# Calculated Young's modulus, mean nearest-neighbour distance, maximum zone-centre phonon frequency without LO shift and bulk modulus for crystals that contain silicon

The table lists the Young's modulus, mean nearest-neighbour distance, maximum zone-centre phonon frequency without LO shift and bulk modulus of 17 crystals that contain silicon, calculated with PET-OMAD-S in UPET 0.3.1.

```
crystal         structure  Young's modulus (GPa)  mean nearest-neighbour distance (Å)  max. phonon at Γ, no LO shift (cm⁻¹)  bulk modulus (GPa)
SiSn          zinc blende                   76.9                                 2.60                                339.18                56.3
Ti2SiC             P2_1/m                  237.8                                 2.16                                655.70               167.3
Si2BP               I-42d                  203.7                                 2.08                                764.93               118.2
Ta2W3Si5Ge5            Cm                  328.1                                 2.64                                363.11               184.7
TaVSi2As2            P4mm                  260.9                                 2.55                                448.76               156.2
V3WSi2               Fmm2                  292.9                                 2.45                                520.59               206.0
InAg6Si            P4/mmm                   59.2                                 2.84                                193.32               104.0
Si4SnC5               R3m                  345.0                                 1.91                                899.65               190.6
LuPd2Si2           I4/mmm                  114.7                                 2.50                                474.72               133.9
ZrNb2PdSi4             Pm                  138.1                                 2.51                                426.76               160.9
ZrPdSi       half-Heusler                  141.7                                 2.61                                272.02               138.8
Si7Ge5               P3m1                  115.3                                 2.38                                479.01                78.1
Lu2Ru2SiGe         Pmn2_1                  154.9                                 2.58                                350.46               134.3
SiGe3Sn2               Cm                   73.3                                 2.49                                408.33                56.7
Si4Ge2SnC3           P3m1                  159.3                                 2.01                                763.88               118.2
W2SiC              P4/mmm                  163.8                                 2.34                                494.45               260.7
LiSiGe                R3m                   67.7                                 2.50                                436.57                34.3
```

The Young's modulus is highest for Si4SnC5 (345.0 GPa) and lowest for InAg6Si (59.2 GPa). There is a general tendency for the bulk modulus to be higher where the Young's modulus is higher. The tendency does not hold for Si2BP and ZrNb2PdSi4. The Young's modulus of Si2BP, 203.7 GPa, is higher than that of ZrNb2PdSi4, 138.1 GPa, but its bulk modulus, 118.2 GPa, is lower than the 160.9 GPa of ZrNb2PdSi4. A further case is given by SiSn, whose Young's modulus is 76.9 GPa and thus higher than that of InAg6Si (59.2 GPa). Its bulk modulus, however, is lower: 56.3 GPa for SiSn against 104.0 GPa for InAg6Si. Averaged over the 3 crystals that contain tungsten, the Young's modulus is 261.6 GPa, compared with 153.5 GPa for the rest.